Crystals that contain oxygen and their calculated density, volume per atom and band gap

The table below lists the density, volume per atom and band gap of 12 crystals that contain oxygen. All values were calculated with PBE in VASP 6.6.1. It is usual for PBE to give band gaps below those found in measurements.

```
crystal,structure,density (g/cm³),volume per atom (Å³),band gap (eV)
Hf3SnO8,I-42m,9.5,11.42,3.6
Hf3GeO8,Amm2,8.5,11.99,2.4
ZrHf3O8,I-42d,7.3,14.26,4.2
LiZrHfBiO6,I-4,7.2,13.37,2.3
KLaMgWO6,F-43m,6.3,12.65,2.6
InAsO4,Cmmm,6.1,11.55,0.0
InCuO,P4_222,5.8,18.61,0.0
ZnSnO2,P-4m2,5.7,15.81,0.0
Zn4SnO5,R3m,5.7,13.50,0.0
MgZn8CuO10,C222,5.2,12.33,0.0
Mg2ZrTiO6,Fm-3m,3.8,12.54,1.1
CrSeO6,Pmma,3.0,15.84,0.0
```

The density spans from 3.0 g/cm³ for CrSeO6 to 9.5 g/cm³ for Hf3SnO8. In most pairs of crystals, the one with the higher density also has the larger band gap. InAsO4 and Mg2ZrTiO6 go against this tendency: InAsO4 has the higher density (6.1 g/cm³ against 3.8 g/cm³), yet its band gap is smaller, 0.0 eV against 1.1 eV.